This table collects 15 crystals of space group P3m1 that contain iridium. Their density and volume per atom were calculated with VASP 6.6.1 at the PBEsol level. Mean atomic masses are taken from the formulas and are not part of the calculated output.

| crystal | density (g/cm³) | volume per atom (Å³) | mean atomic mass (u) |
|---|---|---|---|
| Al3CuIr | 7.359 | 15.2 | 67.3 |
| NiIr2Mo2Si4 | 9.070 | 15.2 | 83.0 |
| Al6Pt3Ir | 9.893 | 15.8 | 93.9 |
| Ni2Ir3RuSi3 | 11.533 | 14.1 | 97.7 |
| Co7Ir3 | 13.926 | 11.8 | 98.9 |
| CuIrSbAs | 10.492 | 17.9 | 113.1 |
| CoIrRu | 15.287 | 12.8 | 117.4 |
| IrRu3 | 15.230 | 13.5 | 123.9 |
| Ir3Mo7 | 13.826 | 15.0 | 124.8 |
| CoIr | 16.671 | 12.5 | 125.6 |
| Ir3Ru7 | 15.743 | 13.5 | 128.4 |
| Al3Pt4Ir | 15.025 | 14.6 | 131.7 |
| NiAgIr2 | 16.437 | 13.9 | 137.8 |
| Pt3Ir5Si4 | 15.893 | 14.4 | 138.2 |
| CuPtIr | 18.286 | 13.6 | 150.3 |

The highest density in this set belongs to CuPtIr (18.286 g/cm³). The lowest belongs to Al3CuIr (7.359 g/cm³). As a rule of thumb for this set, the higher the density, the higher the mean atomic mass, with some exceptions. An example that goes the other way: the density of CoIrRu (15.287 g/cm³) is higher than that of Ir3Mo7 (13.826 g/cm³), and still CoIrRu has a lower mean atomic mass, 117.4 u compared with 124.8 u. Why is Ir3Mo7 less dense than CoIrRu despite its heavier atoms? Each atom occupies more space (15.0 Å³ against 12.8 Å³), and that outweighs the extra mass. These calculations cover properties, not whether a crystal can be made, and some of the crystals listed are purely hypothetical.